Computed values of surface energy and minimum direct gap for films with (010) faces

For 14 films with (010) faces, the surface energy and minimum direct gap were computed at the PBEsol level with GPAW. The results are collected in the table.

\begin{tabular}{lrrrr}
\hline
crystal & crystal structure & film & surface energy (J/m²) & minimum direct gap (eV) \\
\hline
AlGaIn2As4(010) & Cm & 6.2 Å & 0.670 & 0.6 \\
Pt2TeSe2S(010) & Cm & 3.8 Å & 0.611 & 0.6 \\
Ga2In2SbAs3(010) & Cm & 10.6 Å & 0.514 & 0.7 \\
Ga2HgSe2(010) & C2/m & 9.3 Å & 0.516 & 0.8 \\
InTe(010) & C2/m & 4.5 Å & 0.149 & 1.0 \\
AlGaSe3(010) & Cm & 7.6 Å & 0.302 & 1.0 \\
AlInB2Sb4(010) & Cm & 4.0 Å & 0.386 & 1.0 \\
ZnSb(010) & Pbca & 3.8 Å & 0.412 & 1.3 \\
Mg3ZnO4(010) & C2/m & 6.0 Å & 2.052 & 1.5 \\
Zn5HgTe6(010) & Cm & 6.5 Å & 0.347 & 1.6 \\
SnSiO4(010) & P2\_1/c & 9.1 Å & 1.148 & 2.0 \\
TiO2(010) & Pbca & 13.8 Å & 1.048 & 2.3 \\
Bi2O3(010) & P2\_1/c & 8.1 Å & 0.321 & 2.6 \\
ZrHfO4(010) & Pc & 5.2 Å & 1.340 & 3.9 \\
\hline
\end{tabular}

A mean minimum direct gap of 2.5 eV is found for the 5 crystals that contain oxygen, compared with 1.0 eV for the remainder. The minimum direct gap and the surface energy do not appear to be related in any clear way here.